Electron affinity, minimum direct gap and ionisation energy of films that contain silicon

The table lists the calculated electron affinity, minimum direct gap and ionisation energy of 8 films that contain silicon, obtained with PBEsol+D3 in SIESTA. The calculations use structures relaxed earlier with PBEsol.

```
crystal            crystal structure                     film  electron affinity (eV)  minimum direct gap (eV)  ionisation energy (eV)
MgSiN2(100)                   Pna2_1                   10.6 Å                    2.42                    2.365                    4.67
SiC(110)                 zinc blende          4.6 Å, H-capped                    2.68                    2.831                    5.26
SiGeO4(001)                   P2_1/c                    7.0 Å                    4.24                    2.835                    7.07
SiO2(0001)                    P3_221                   10.9 Å                    4.62                    3.877                    8.44
Be3Si3SbP5(11-20)                  –  11 Å, Sb at the surface                    4.64                    0.801                    4.85
Si3N4(0001)                   P6_3/m                    4.4 Å                    4.66                    1.270                    5.83
Be3Si3AsP5(11-20)                  –  11 Å, As at the surface                    4.96                    0.909                    5.12
Si2GeN4(010)                  P2_1/m                    4.4 Å                    5.22                    0.739                    5.88
```

Crystals with a larger electron affinity generally have a smaller minimum direct gap. The tendency does not hold for SiO2(0001) and MgSiN2(100): the electron affinity of SiO2(0001) is larger (4.62 eV against 2.42 eV), while its minimum direct gap is larger (3.877 eV against 2.365 eV). The electron affinity of SiO2(0001) (4.62 eV) is close to that of Si3N4(0001) (4.66 eV), while the minimum direct gap is 3.877 eV and 1.270 eV respectively. The electron affinity ranges from 2.42 eV for MgSiN2(100) to 5.22 eV for Si2GeN4(010).